# A table of effective hole mass, effective electron mass and band gap for crystals of three elements

The table below collects the effective hole mass, effective electron mass and band gap for 15 crystals of three elements, computed with GLLB-SC in GPAW. Before any of these calculations, the crystal structures had been relaxed with rev-vdW-DF2, which is another method. Mean atomic mass is different: there is no calculation behind it, just the chemical formula.

| crystal | hole mass (mₑ) | electron mass (mₑ) | mean atomic mass (u) | band gap (eV) |
|---|---|---|---|---|
| SrGeCl4 (P4/nmm) | 2.020 | 0.6 | 50.3 | 4.87 |
| Mo4Te7Se (P3m1) | 1.647 | 0.8 | 113.0 | 0.71 |
| AlBN2 (Amm2) | 1.460 | 0.5 | 16.5 | 5.38 |
| PtSnS4 (P-3m1) | 1.448 | 0.4 | 73.7 | 1.23 |
| CdSnBr4 (C2/m) | 1.288 | 0.7 | 91.8 | 3.51 |
| MoTeSe (P-3m1) | 1.254 | 0.6 | 100.8 | 0.78 |
| GeSnO2 (Aem2) | 1.145 | 0.4 | 55.8 | 2.78 |
| CdSnO2 (Aem2) | 1.079 | 1.0 | 65.8 | 1.42 |
| AlIn2N3 (Cmcm) | 0.948 | 0.1 | 49.8 | 1.49 |
| CdSnO2 (P4/nmm) | 0.758 | 0.5 | 65.8 | 1.65 |
| Pb2SO (P-4m2) | 0.746 | 0.2 | 115.6 | 1.11 |
| Ca2SO (P-4m2) | 0.740 | 0.5 | 32.1 | 4.86 |
| PbZrO3 (P4mm) | 0.706 | 0.4 | 69.3 | 4.27 |
| WMoTe4 (P-6m2) | 0.517 | 0.5 | 131.7 | 1.10 |
| Zr2SeS3 (P3m1) | 0.388 | 0.7 | 59.6 | 1.35 |

On the whole, band gap and mean atomic mass pull in opposite directions, in the sense that crystals whose band gap is larger mostly have a lower mean atomic mass. Take CdSnBr4 and Zr2SeS3, though. The band gap of CdSnBr4 is larger, 3.51 eV to 1.35 eV, but its mean atomic mass, at 91.8 u, is higher than the 59.6 u of Zr2SeS3. Split the table into the 3 crystals that contain molybdenum and the others, and the mean band gap is 0.86 eV for the first group and 2.83 eV for the second. If we look down the band gap column, AlBN2 has the largest band gap, 5.38 eV, while Mo4Te7Se has the smallest band gap, 0.71 eV.